The following table covers 7 crystals that contain germanium and gives their formation energy and longitudinal speed of sound as calculated with MACE-MPA-0 in MACE. The formula alone sets the mean atomic mass, so this column is not a calculated result.

```
crystal,structure,mean atomic mass (u),formation energy (eV/atom),longitudinal speed of sound (km/s)
Al2Ga2GeO8,C2/m,30,-2.42,7.54
BaSi3GeO9,P-6c2,31,-2.81,7.25
BaSr2Ge3O9,P4/mmm,45,-2.30,7.01
Na5InGe2,P2_1/m,47,-0.09,3.41
Nb2Mo2Si5Ge3,Amm2,61,-0.36,7.20
MnCoGe2,C2/m,65,-0.18,4.85
TiTaGe,P-62m,100,-0.50,5.60
```

- In general, where the longitudinal speed of sound is higher, the formation energy is lower.
- The trend fails for Al2Ga2GeO8 against BaSi3GeO9: Al2Ga2GeO8 leads in longitudinal speed of sound (7.54 km/s against 7.25 km/s), but its formation energy is higher (-2.42 eV/atom against -2.81 eV/atom).
- Al2Ga2GeO8 has the highest longitudinal speed of sound in the table, at 7.54 km/s, and Na5InGe2 the lowest, at 3.41 km/s.

Some of these crystals exist only on paper, and calculations of this kind do not show whether all of them can be made.